For 8 crystals of 5 elements, the volume per atom and formation energy were obtained from PET-MAD-S 1.6 calculations carried out with UPET, and the results are collected in the following table. The mean atomic mass is obtained from the formula, not from the computational results.

```
crystal         structure  volume per atom (Å³)  formation energy (eV/atom)  mean atomic mass (u)
Cs3RbAg2Bi2F12      P-4m2                20.314                     -2.4933                 67.29
MgZnCdHgSe4          Aem2                26.765                     -0.8287                 89.82
Zr2HfTi2NbN6         Amm2                11.107                     -1.8009                 52.80
Au4Pb2SbAsP2           Cm                24.498                     -0.0263                146.09
CdHg3Pb2Te4Se2         Cm                33.946                     -0.3611                149.74
Na3Sc3Ag6AsP5          P3                18.522                     -0.6423                 60.05
Zn6Be4Te6Se3S          Pm                23.560                     -0.6386                 73.15
YScAlInN4            Pmm2                11.892                     -1.2235                 41.46
```

The extremes of the formation energy in this set are Au4Pb2SbAsP2, at -0.0263 eV/atom, and Cs3RbAg2Bi2F12, at -2.4933 eV/atom, the former being the highest and the latter the lowest. A higher mean atomic mass is usually accompanied by a higher formation energy in this table. Not every pair follows the trend. Cs3RbAg2Bi2F12, whose mean atomic mass is higher than that of YScAlInN4 (67.29 u versus 41.46 u), has a formation energy of -2.4933 eV/atom, which is lower than the -1.2235 eV/atom found for YScAlInN4.